### Calculated density of states near the Fermi level and substitution energy for tellurium-doped crystals

The density of states near the Fermi level and substitution energy tabulated here were calculated for 14 tellurium-doped crystals. The calculations used PBEsol and were run in GPAW.

```
crystal     crystal structure                      defect  DOS within 0.4 eV of the Fermi level (states/eV per atom)  substitution energy (eV)
B4PN3                    Pmm2  Te-doped, cell of 32 atoms                                                      0.052                       6.8
In2SbP                    R3m  Te-doped, cell of 28 atoms                                                      0.120                      -0.1
LiMgSb           half-Heusler  Te-doped, cell of 24 atoms                                                      0.121                      -0.8
In2SbAs                   R3m  Te-doped, cell of 28 atoms                                                      0.143                      -0.1
InB2AsP2                I-4m2  Te-doped, cell of 30 atoms                                                      0.150                       1.8
AlBSb2                   P3m1  Te-doped, cell of 36 atoms                                                      0.170                       0.8
HfCu2P2                 P-3m1  Te-doped, cell of 30 atoms                                                      0.196                       1.4
InBP2                     R3m  Te-doped, cell of 28 atoms                                                      0.219                       1.8
RbSr3AsSe2             P4/mmm  Te-doped, cell of 28 atoms                                                      0.226                      -1.5
SiAs2                    Pa-3  Te-doped, cell of 24 atoms                                                      0.228                       0.5
Bi2Se                I4_1/amd  Te-doped, cell of 24 atoms                                                      0.340                       0.3
SrMgCuSb2                P3m1  Te-doped, cell of 30 atoms                                                      0.374                      -1.4
YS                  rock salt  Te-doped, cell of 32 atoms                                                      0.453                       2.2
Ta4SeS                   P4mm  Te-doped, cell of 24 atoms                                                      0.553                       1.4
```

At 0.553 states/eV per atom, the density of states near the Fermi level of Te-doped Ta4SeS exceeds that of every other entry, and at 0.052 states/eV per atom, the density of states near the Fermi level of Te-doped B4PN3 is below all the rest. There is no evident trend linking the substitution energy to the density of states near the Fermi level across these entries. Splitting the table, the 3 entries that contain selenium average 0.373 states/eV per atom in density of states near the Fermi level, compared with 0.202 states/eV per atom for the others.

Energies are quoted for neutral defects and refer to atoms being exchanged with the pure elements.